## The minimum direct gap and refractive index of crystals of two elements

We calculated the minimum direct gap and refractive index of 6 crystals of two elements with AM05 in VASP 6.6.1. The table reports the results. A separate relaxation with r2SCAN supplied the crystal structures. No calculation enters the mean atomic mass. It is derived from the formula of each crystal.

```
crystal,structure,minimum direct gap (eV),mean atomic mass (u),long-wavelength refractive index
SrO2,Cmcm,2.962,40,1.7
SeO2,P2_12_12_1,3.436,37,2.0
TeO2,P2_12_12_1,3.222,53,2.2
ZrO2,P4_2/nmc,4.101,41,2.4
GaS,Pnnm,2.056,51,2.6
GeN2,Pa-3,3.017,34,2.7
```

Within this set, knowing the minimum direct gap of a crystal says little about its refractive index. Of all crystals in the table, GeN2 has the highest refractive index, at 2.7. The lowest refractive index belongs to SrO2, at 1.7. SrO2 and GeN2 have nearly the same minimum direct gap, 2.962 eV and 3.017 eV. Their refractive indices differ clearly, at 1.7 and 2.7.